For 11 crystals of space group I-4 that contain oxygen, the minimum direct gaps were calculated with G0W0@PBE using VASP, and the results are collected in the table below. The calculations were performed on crystal structures that had first been relaxed with PBE. It should be kept in mind that the mean atomic mass follows from the formula and is therefore not an outcome of the calculations.

```
crystal    minimum direct gap (eV)  mean atomic mass (u)
BPO4                          10.5                  17.6
BeSO4                         10.3                  17.5
SiCO4                         10.2                  17.3
AlPO4                          8.9                  20.3
GaPO4                          7.9                  27.4
LiCdPO4                        6.2                  30.6
SnSiO4                         6.0                  35.1
Zr2SiGeO8                      6.0                  34.3
ZrHfGe2O8                      5.9                  45.2
ZrHfTi2O8                      5.0                  41.1
VBi2AsO8                       3.9                  56.0
```

The minimum direct gap ranges from 3.9 eV for VBi2AsO8 to 10.5 eV for BPO4. In most cases, a higher mean atomic mass is accompanied by a smaller minimum direct gap. The tendency does not hold for BPO4 and SiCO4. The mean atomic mass is 17.6 u for BPO4 and 17.3 u for SiCO4, but the minimum direct gap of BPO4, 10.5 eV, is larger than the 10.2 eV of SiCO4. The mean minimum direct gap is 5.6 eV for the 3 crystals that contain zirconium and 8.0 eV for those that do not.

Whether each of these crystals can actually be prepared is not determined by calculations of this type, and several exist only on paper.